We calculated the mean nearest-neighbour distance and surface energy of 17 films that contain nickel with SevenNet-0, using SevenNet, and collect the values below.

```
crystal          crystal structure    film  mean nearest-neighbour distance (Å)  surface energy (J/m²)
NiMo3(111)              Cu3Au type   6.6 Å                                2.645                    2.4
BeFeNi2(110)                P4/mmm   5.4 Å                                2.302                    2.1
FeCoNi(100)                   I4mm   5.0 Å                                2.407                    2.0
CoNiPt(100)                 P4/nmm   3.9 Å                                2.362                    2.0
NiCu(10-10)                   R-3m   4.4 Å                                2.393                    1.7
NiCu3(11-20)                  R-3m   7.5 Å                                2.440                    1.6
Co2NiPt3(100)                 C2/m  13.1 Å                                2.570                    1.5
NiSi(001)                     Pnma   8.5 Å                                2.263                    1.4
NiPtSi(100)                  I-4m2   5.8 Å                                2.362                    1.4
Ni3Pd(110)                    Pmmm   4.1 Å                                2.438                    1.4
Al3NiCuIr(110)                P4mm   4.2 Å                                2.478                    1.4
NiPd2IrGe2(010)             P2_1/m   3.8 Å                                2.434                    1.4
Al2NiPt(100)                I4/mmm   4.1 Å                                2.513                    1.4
ZnGaNi2(110)                P4/mmm  10.1 Å                                2.472                    1.1
NiPtSiGe(100)               Pmn2_1   3.6 Å                                2.352                    1.0
NiPt3S4(110)                  Pmmm   6.0 Å                                2.227                    0.4
NiBi2(001)                    C2/m  21.8 Å                                2.694                    0.2
```

NiBi2(001) reaches the largest mean nearest-neighbour distance in the table (2.694 Å), while NiPt3S4(110) has the smallest (2.227 Å). Sorting the crystals by mean nearest-neighbour distance gives no recognizable pattern in the surface energy. CoNiPt(100) and NiPtSiGe(100) have nearly the same mean nearest-neighbour distance, 2.362 Å and 2.352 Å, but clearly different surface energies, 2.0 J/m² and 1.0 J/m².